**Crystals of space group P6_3mc: formation energy and volume per atom**

The table lists 18 crystals of space group P6_3mc with their formation energy and volume per atom. Every value comes from my PBEsol calculations in GPAW 26.7.0.

```
crystal   formation energy (eV/atom)  volume per atom (Å³)
NbInC2                        0.5302                  15.0
ZrC                          -0.3637                  14.5
MoN                          -0.6191                   9.8
SiGeO4                       -2.1049                  19.3
LiGaGe                       -0.2843                  17.2
Ge3Sn                         0.0519                  25.7
LiAlPI                       -0.1669                  25.8
HfSiO4                       -2.9846                  23.4
TaC                          -0.0275                  13.8
ScTaInC                      -0.6264                  16.3
YAuGe                        -0.9220                  20.3
Hg3TeSe2                     -0.1926                  30.9
ZnHgS2                       -0.4855                  22.2
Si3GeC2                       0.1976                  13.0
Cd3TeSe2                     -0.4852                  29.9
SrCaMg4                      -0.1053                  29.0
KSnAs                        -0.3932                  30.8
K2NaP                        -0.2265                  30.9
```

Volume per atom and formation energy don't seem to be connected here in any obvious way. I averaged the volume per atom separately: 14.5 Å³ for the 5 crystals that contain carbon, and 24.2 Å³ for the rest.